### Crystals that contain sodium: mean nearest-neighbour distance, band gap, density and formation energy

Listed here are 15 crystals that contain sodium together with their mean nearest-neighbour distance, band gap, density and formation energy, each obtained from a PBE calculation in VASP.

```
crystal         structure  mean nearest-neighbour distance (Å)  band gap (eV)  density (g/cm³)  formation energy (eV/atom)
Na2NiO6               R-3                                 1.70           0.00             3.36                     -0.6826
Na2Al2SiAs           P4mm                                 2.75           0.00             2.58                     -0.2067
NaSrGa6            P4/mmm                                 3.05           0.00             5.09                     -0.1067
NaCu4O4             P-3m1                                 1.97           0.00             4.79                     -0.5457
Na2VZnO4            P-6m2                                 1.96           0.00             3.49                     -1.6987
Na2La2Sb2O           Imm2                                 2.72           0.00             5.04                     -1.4112
NaHgCl2            P4/mmm                                 2.85           0.00             4.68                     -1.0256
K2NaNb3S9            P3m1                                 2.49           0.51             3.09                     -0.9284
Ba2NaReO6           Fm-3m                                 2.15           1.88             6.53                     -2.2982
Na2TaNbO6              Cm                                 2.05           2.23             5.45                     -2.5924
Na3Ag2Cl5            C2/m                                 2.81           2.48             3.40                     -1.2758
NaTi2BiO6            C2/m                                 1.95           2.81             4.46                     -2.4284
Na3LiTa2Nb2O12         Cm                                 1.95           3.64             4.13                     -2.4844
Na4Br3F             Pm-3m                                 2.91           4.16             2.94                     -1.7988
NaLi4F5              R-3m                                 2.08           7.47             2.62                     -2.8885
```

Crystals with a higher formation energy tend to have a smaller band gap, though the trend is not strict. Among the crystals that break the pattern are K2NaNb3S9 and Na2VZnO4, where a higher formation energy for K2NaNb3S9 (-0.9284 eV/atom against -1.6987 eV/atom) goes with a larger band gap (0.51 eV against 0.00 eV). At -0.1067 eV/atom, the formation energy of NaSrGa6 is the highest listed, whereas that of NaLi4F5, at -2.8885 eV/atom, is the lowest. The calculations leave open whether all of these crystals can be prepared, and some of them exist only as computed structures.